## Zinc vacancies: calculated maximum atomic spin moment, maximum gap near the Fermi level and defect formation energy

We computed the maximum atomic spin moment, maximum gap near the Fermi level and defect formation energy of 8 zinc vacancies with r2SCAN in VASP. The values are listed below.

<table>
<tr><th>crystal</th><th>crystal structure</th><th>defect</th><th>max. spin moment of an atom (μB)</th><th>max. gap near the Fermi level (eV)</th><th>defect formation energy (eV)</th></tr>
<tr><td>ZnF2</td><td>P4_2/mnm</td><td>Zn vacancy, cell of 23 atoms</td><td>0.176</td><td>4.7</td><td>0.830</td></tr>
<tr><td>MgZnO2</td><td>R-3m</td><td>Zn vacancy, cell of 27 atoms</td><td>0.152</td><td>3.6</td><td>5.461</td></tr>
<tr><td>ZnGa2O4</td><td>spinel</td><td>Zn vacancy, cell of 27 atoms</td><td>0.423</td><td>2.5</td><td>6.921</td></tr>
<tr><td>MgZn3O4</td><td>Pmm2</td><td>Zn vacancy (site 2 of 2), cell of 31 atoms</td><td>0.283</td><td>1.8</td><td>6.277</td></tr>
<tr><td>MgZn4O5</td><td>Cm</td><td>Zn vacancy (site 3 of 4), cell of 29 atoms</td><td>0.269</td><td>1.8</td><td>6.256</td></tr>
<tr><td>ZnO</td><td>rock salt</td><td>Zn vacancy, cell of 31 atoms</td><td>0.125</td><td>1.5</td><td>4.380</td></tr>
<tr><td>Mg2Zn5O7</td><td>R3m</td><td>Zn vacancy (site 3 of 5), cell of 41 atoms</td><td>0.346</td><td>1.5</td><td>6.072</td></tr>
<tr><td>Zn4GeSnO8</td><td>F-43m</td><td>Zn vacancy, cell of 27 atoms</td><td>0.188</td><td>1.4</td><td>6.158</td></tr>
</table>

Looking down the table, one sees that the defect formation energy mostly follows the maximum atomic spin moment: crystals with a larger maximum atomic spin moment usually have a higher defect formation energy. The Zn vacancy in Mg2Zn5O7 is an exception to this trend: its maximum atomic spin moment is larger than that of the Zn vacancy in MgZn4O5 (0.346 μB against 0.269 μB), yet its defect formation energy is lower (6.072 eV against 6.256 eV).